# Crystals of three elements and their calculated band gaps

For 15 crystals of three elements, the band gaps were computed at the PBE+D3(BJ) level with CP2K. The results are collected in the table. The crystal structures were relaxed beforehand with PBEsol. The mean atomic mass given in the table is derived from the formula, not from the calculations.

```
crystal            mean atomic mass (u)  band gap (eV)
BAsO4 (I-4)                          25           4.45
CdSe2O5 (C2/c)                       44           3.04
MgZnO2 (R-3m)                        30           2.59
AlGa2N3 (Cm)                         35           2.42
Mg2Sn3O8 (C2/m)                      41           2.28
NaInO2 (R-3m)                        42           2.10
GaIn3O6 (R3)                         51           1.35
ZnCd2Se3 (P3m1)                      88           0.64
La2ZnO4 (I4/mmm)                     58           0.40
MgCd3S4 (Cmmm)                       61           0.23
Ga3InAs4 (P3m1)                      78           0.00
LiInAg2 (Heusler)                    84           0.00
In2PN (Pmc2_1)                       69           0.00
La3In4Ge (I4/mcm)                   119           0.00
In2AsN (P3m1)                        80           0.00
```

A mean band gap of 2.32 eV is found for the 7 crystals that contain oxygen, compared with 0.41 eV for the remainder. Crystals with a higher mean atomic mass tend to have a smaller band gap. This tendency is not followed by ZnCd2Se3 and In2PN. Although ZnCd2Se3 has the higher mean atomic mass (88 u against 69 u), its band gap is larger (0.64 eV against 0.00 eV).